We look at 6 selenium vacancies in this table. The outward shift of the neighbours, maximum gap near the Fermi level and maximum shift of a host atom were calculated with r2SCAN, using VASP.

| crystal | crystal structure | defect | mean outward shift of neighbours (Å) | max. gap near the Fermi level (eV) | max. shift of a host atom (Å) |
|---|---|---|---|---|---|
| ZnCd2TeSe2 | P3m1 | Se vacancy (next to 3 Cd and 1 Zn), cell of 23 atoms | −0.12 | 1.490 | 1.00 |
| Sn4Se5S3 | Cm | Se vacancy (site 1 of 3), cell of 23 atoms | 0.05 | 0.408 | 0.56 |
| Cd2SeS | P3m1 | Se vacancy (site 1 of 2), cell of 31 atoms | −0.24 | 1.325 | 0.57 |
| Pb5Se3S2 | C2/m | Se vacancy (site 2 of 2), cell of 29 atoms | −0.08 | 0.393 | 0.10 |
| Zn2Cd4Se5S | P3m1 | Se vacancy (site 3 of 5), cell of 35 atoms | −0.36 | 1.385 | 0.59 |
| MgSe | rock salt | Se vacancy, cell of 31 atoms | −0.09 | 1.077 | 0.16 |

Of all crystals here, the Se vacancy in ZnCd2TeSe2 has the largest maximum gap near the Fermi level: 1.490 eV. The Se vacancy in Pb5Se3S2 has the smallest maximum gap near the Fermi level: 0.393 eV. Crystals with a larger maximum gap near the Fermi level tend to have a larger maximum shift of a host atom as well.

Take the Se vacancy in MgSe and the Se vacancy in Sn4Se5S3. The maximum gap near the Fermi level of the Se vacancy in MgSe is larger, 1.077 eV against 0.408 eV. But its maximum shift of a host atom is smaller, 0.16 Å against 0.56 Å. The 3 crystals that contain cadmium have a mean maximum gap near the Fermi level of 1.400 eV. For the others the mean is 0.626 eV.